For 9 crystals of four elements, the effective hole mass, minimum direct gap, volume per atom and effective electron mass were calculated with LDA in VASP. The values are collected in the following table.

| crystal | hole mass (mₑ) | minimum direct gap (eV) | volume per atom (Å³) | electron mass (mₑ) |
|---|---|---|---|---|
| TaNbAl2O8 (I-4m2) | 2.101 | 3.50 | 10.399 | 1.75 |
| TaNbAg2O6 (Amm2) | 1.024 | 1.32 | 16.118 | 0.85 |
| ScAlGaN3 (P3m1) | 0.697 | 1.90 | 9.431 | 0.46 |
| BaZr2PbO6 (Pm) | 0.671 | 3.43 | 14.309 | 0.68 |
| Hf3GeSn4N8 (Pm) | 0.623 | 1.62 | 15.476 | 0.45 |
| Y2ScGaN4 (R-3m) | 0.574 | 1.28 | 11.984 | 0.30 |
| Cs2TlBiF6 (Fm-3m) | 0.323 | 2.32 | 21.693 | 0.42 |
| Cs2InBiF6 (Fm-3m) | 0.251 | 1.42 | 21.031 | 0.36 |
| Al3GaSbAs3 (Cm) | 0.179 | 1.02 | 23.804 | 0.28 |

The table shows a tendency for the volume per atom to be smaller in crystals whose effective hole mass is larger. The comparison of TaNbAg2O6 with Y2ScGaN4 departs from the trend: the effective hole mass is 1.024 mₑ for TaNbAg2O6 and 0.574 mₑ for Y2ScGaN4, but the volume per atom is 16.118 Å³ and 11.984 Å³, so TaNbAg2O6 has the larger value. Of all entries, Al3GaSbAs3 shows the largest volume per atom and ScAlGaN3 the smallest, with values of 23.804 Å³ and 9.431 Å³. Of the crystals in the table, 3 contain nitrogen. Their mean volume per atom is 12.297 Å³, against 17.892 Å³ for the others.